Films that contain tellurium and their surface energy, electron affinity, ionisation energy and band gap

We calculated the surface energy, electron affinity, ionisation energy and band gap of 8 films that contain tellurium with PBE, using GPAW, and the results are collected in the table.

```
crystal           crystal structure    film  surface energy (J/m²)  electron affinity (eV)  ionisation energy (eV)  band gap (eV)
PbTe(110)                 rock salt  11.6 Å                   0.34                    4.26                    4.61           0.35
Sc2Te2Se(11-20)               P-6m2   4.4 Å                   0.46                    4.59                    4.99           0.40
Sn3Te2Se(11-20)               P-3m1   8.9 Å                   0.19                    3.94                    4.58           0.64
Hg3TeSeS(11-20)                P3m1   8.9 Å                   0.08                    4.58                    5.30           0.72
HgZnTe2(11-20)                  R3m   6.8 Å                   0.17                    4.06                    5.14           1.08
BaTe(110)                 rock salt  12.5 Å                   0.51                    2.60                    3.86           1.25
LiGaTe2(110)                  I-42d   6.8 Å                   0.29                    3.76                    5.56           1.80
Zn4TeSe2S(11-20)               P3m1   4.1 Å                   0.17                    3.19                    5.95           2.75
```

On the whole, crystals with a larger band gap have a smaller electron affinity, though there are exceptions. Sc2Te2Se(11-20) does not fit this tendency: its band gap is larger than that of PbTe(110) (0.40 eV against 0.35 eV), yet its electron affinity is larger (4.59 eV against 4.26 eV). Of all the crystals listed, Sc2Te2Se(11-20) has the largest electron affinity (4.59 eV) and BaTe(110) the smallest (2.60 eV).